Listed here are the density and volume per atom of 20 crystals of space group P6/mmm that contain selenium, as obtained from PBE calculations run in VASP 6.6.1. Unlike the other columns, the mean atomic mass is taken from the formula, not from the calculations.

| crystal | density (g/cm³) | volume per atom (Å³) | mean atomic mass (u) |
|---|---|---|---|
| W2Se | 14.1 | 17.5 | 148.88 |
| PtSe2 | 10.5 | 18.6 | 117.67 |
| Pt2SnSe3 | 9.3 | 22.3 | 124.30 |
| HfTeSe5 | 7.2 | 23.0 | 100.14 |
| TlSe2 | 7.0 | 28.7 | 120.77 |
| SnSe | 6.4 | 25.6 | 98.84 |
| Si2Bi2Se | 6.3 | 29.2 | 110.62 |
| ZrHfSe3 | 5.7 | 29.7 | 101.33 |
| Cd2Se3 | 5.6 | 27.4 | 92.35 |
| LaPSe4 | 5.5 | 24.5 | 80.96 |
| Ti3Se | 5.3 | 17.5 | 55.64 |
| Mo2Se2S | 5.1 | 24.9 | 76.38 |
| ZnBe2Te2Se | 4.9 | 23.5 | 69.60 |
| ZrNbSe3 | 4.4 | 31.9 | 84.21 |
| Ga2GeSe2 | 3.9 | 31.7 | 74.00 |
| Zr3SeS2 | 3.8 | 30.7 | 69.46 |
| TiSe | 3.4 | 31.2 | 63.42 |
| Be3Te2Se | 3.0 | 33.3 | 60.20 |
| SiSe3 | 2.8 | 39.0 | 66.25 |
| Mg4Se | 1.7 | 35.0 | 35.24 |

There is a tendency for the density to be lower when the volume per atom is larger. Compare TlSe2 with Ti3Se. The volume per atom of TlSe2 is larger (28.7 Å³ against 17.5 Å³), while its density is higher (7.0 g/cm³ against 5.3 g/cm³), contrary to the tendency. Density equals mean atomic mass over volume per atom. For TlSe2 the volume per atom is larger than for Ti3Se, yet its atoms are heavier on average (120.77 u against 55.64 u), and this is why TlSe2 ends up the denser of the two. Another such case is Si2Bi2Se compared with ZnBe2Te2Se. The volume per atom of Si2Bi2Se, 29.2 Å³, is larger than the 23.5 Å³ found for ZnBe2Te2Se, yet the density of Si2Bi2Se (6.3 g/cm³) is higher than that of ZnBe2Te2Se (4.9 g/cm³). Why is Si2Bi2Se denser than ZnBe2Te2Se when its volume per atom is larger? Density is the mean atomic mass divided by the volume per atom, and the mean atomic mass of Si2Bi2Se is 110.62 u, compared with 69.60 u for ZnBe2Te2Se. The heavier atoms more than make up for the larger volume.